## Crystals that contain indium: calculated effective hole mass and volume per atom

For this exercise we took 8 crystals that contain indium and calculated their effective hole mass and volume per atom with vdW-DF-cx, using SIESTA 5.4.2. The results are in the table.

| crystal | hole mass (mₑ) | volume per atom (Å³) |
|---|---|---|
| In4TeSeS2 (Cm) | 0.18 | 29.915 |
| Na5InSe4 (P2_1/m) | 0.51 | 26.670 |
| ScInO3 (C2/m) | 2.55 | 12.800 |
| Ga6In2Te3Se5 (P3m1) | 0.11 | 28.551 |
| ScInN2 (R3m) | 0.90 | 15.108 |
| Ga3InSe3S (P3m1) | 0.19 | 25.069 |
| AlInO3 (R-3c) | 1.78 | 10.115 |
| Sc4AlInN6 (Cm) | 0.44 | 11.105 |

- Of all the crystals, In4TeSeS2 had the largest volume per atom (29.915 Å³), while AlInO3 had the smallest (10.115 Å³).
- The effective hole mass and the volume per atom tended to move in opposite directions. Crystals whose effective hole mass was larger mostly had a volume per atom that was smaller.
- The trend did not hold for every pair. ScInN2 had the larger effective hole mass (0.90 mₑ against 0.44 mₑ), yet its volume per atom (15.108 Å³) was larger than that of Sc4AlInN6 (11.105 Å³).
- It was also useful to average by group. For the 4 crystals that contain selenium, the mean volume per atom came to 27.551 Å³, compared with 12.282 Å³ for the remaining crystals.

A calculation of this kind could not tell us whether all of these crystals can be made. Several of them exist only on paper.